# The maximum shift of a host atom, defect formation energy and outward shift of the neighbours of strontium vacancies

The 16 strontium vacancies in the table below are compared by their maximum shift of a host atom, defect formation energy and outward shift of the neighbours, which were computed with the unnamed plane-wave code at the PBE level.

| crystal | crystal structure | defect | max. shift of a host atom (Å) | defect formation energy (eV) | mean outward shift of neighbours (Å) |
|---|---|---|---|---|---|
| SrCa2F6 | I4/mmm | Sr vacancy, cell of 35 atoms | 0.144 | 13.38 | 0.1 |
| SrWO4 | I4_1/a | Sr vacancy, cell of 23 atoms | 0.262 | 10.89 | 0.1 |
| SrMoO4 | I4_1/a | Sr vacancy, cell of 23 atoms | 0.328 | 10.78 | 0.1 |
| Sr2TiSnO6 | I4/m | Sr vacancy, cell of 29 atoms | 0.334 | 8.61 | 0.1 |
| SrCeO3 | P3m1 | Sr vacancy, cell of 44 atoms | 0.254 | 8.52 | 0.1 |
| SrTiO3 | I4/mcm | Sr vacancy, cell of 39 atoms | 0.232 | 8.31 | 0.1 |
| Sr3LiSbO6 | R-3c | Sr vacancy, cell of 43 atoms | 0.615 | 8.17 | 0.1 |
| SrMn2O4 | I4_1/a | Sr vacancy, cell of 27 atoms | 0.670 | 7.01 | 0.2 |
| SrCrO3 | cubic perovskite | Sr vacancy, cell of 39 atoms | 0.086 | 6.40 | 0.0 |
| Sr2CuO3 | Immm | Sr vacancy, cell of 29 atoms | 0.206 | 5.61 | 0.2 |
| SrCd2Sb2 | P-3m1 | Sr vacancy, cell of 44 atoms | 0.117 | 3.20 | -0.1 |
| SrCu4As2 | R-3m | Sr vacancy, cell of 27 atoms | 0.097 | 2.59 | 0.0 |
| SrSe | rock salt | Sr vacancy, cell of 31 atoms | 0.091 | 2.51 | 0.1 |
| Sr3Hg2 | P4/mbm | Sr vacancy (6-fold site), cell of 29 atoms | 0.293 | 1.46 | 0.1 |
| Ba3Sr3GaBiO2 | P-4m2 | Sr vacancy (12-fold site), cell of 29 atoms | 0.526 | 0.31 | 0.3 |
| SrAu5 | P6/mmm | Sr vacancy, cell of 53 atoms | 0.170 | 0.21 | 0.0 |

At 13.38 eV, the defect formation energy of the Sr vacancy in SrCa2F6 is the highest in the table, whereas the Sr vacancy in SrAu5 has the lowest defect formation energy, with 0.21 eV. For these crystals, the defect formation energy and the maximum shift of a host atom vary without any clear connection to each other. In terms of defect formation energy, the Sr vacancy in SrTiO3 and the Sr vacancy in Sr3LiSbO6 are almost the same (8.31 eV against 8.17 eV), whereas their maximum shift of a host atom is clearly different (0.232 Å against 0.615 Å). A mean defect formation energy of 7.46 eV is found for the 10 crystals that contain oxygen, against 3.89 eV for all the others.

Here the defects are neutral, with energies calculated for the exchange of atoms with the pure elements.